**Overview of the calculated mean nearest-neighbour distance and density of crystals of space group R3m that contain sulfur**

Calculations with PW91 in VASP 6.6.1 were carried out for 6 crystals of space group R3m that contain sulfur. The resulting mean nearest-neighbour distance and density are summarized in the table.

```
crystal     mean nearest-neighbour distance (Å)  density (g/cm³)
Cd2SnPb2S5                                2.847             6.35
CdHgSeS                                   2.620             6.20
MgCdSeS                                   2.519             3.90
Mg2SeS                                    2.497             2.67
ZnCdSeS                                   2.438             4.84
LiBS2                                     1.972             2.22
```

The density is highest for Cd2SnPb2S5 (6.35 g/cm³) and lowest for LiBS2 (2.22 g/cm³). Crystals with a larger mean nearest-neighbour distance tend to have a higher density as well. Counter to the trend, MgCdSeS shows a density of 3.90 g/cm³, which is lower than the 4.84 g/cm³ found for ZnCdSeS, even though MgCdSeS has the larger mean nearest-neighbour distance (2.519 Å against 2.438 Å).

These calculations leave open whether every crystal listed can actually be prepared. Some of them exist only on paper.